## Elemental crystals, calculated elastic constant C11, density, bulk modulus and volume per atom

This table contains 6 elemental crystals and their elastic constant C11, density, bulk modulus and volume per atom, each calculated with revPBE in ABINIT 10.8.3.

```
crystal	structure	C11 (GPa)	density (g/cm³)	bulk modulus (GPa)	volume per atom (Å³)
Ba	bcc	10.07	3.407	7	66.9
Sr	bcc	11.51	2.543	11	57.2
Si	diamond	150.93	2.253	86	20.7
Mo	bcc	451.18	9.992	253	15.9
W	bcc	501.90	18.772	298	16.3
C	diamond	1055.99	3.473	434	5.7
```

At 1055.99 GPa, the elastic constant C11 of C is the highest in the set. That of Ba, 10.07 GPa, is the lowest. Sorted by the elastic constant C11, the crystals appear in exactly the same order as sorted by the bulk modulus.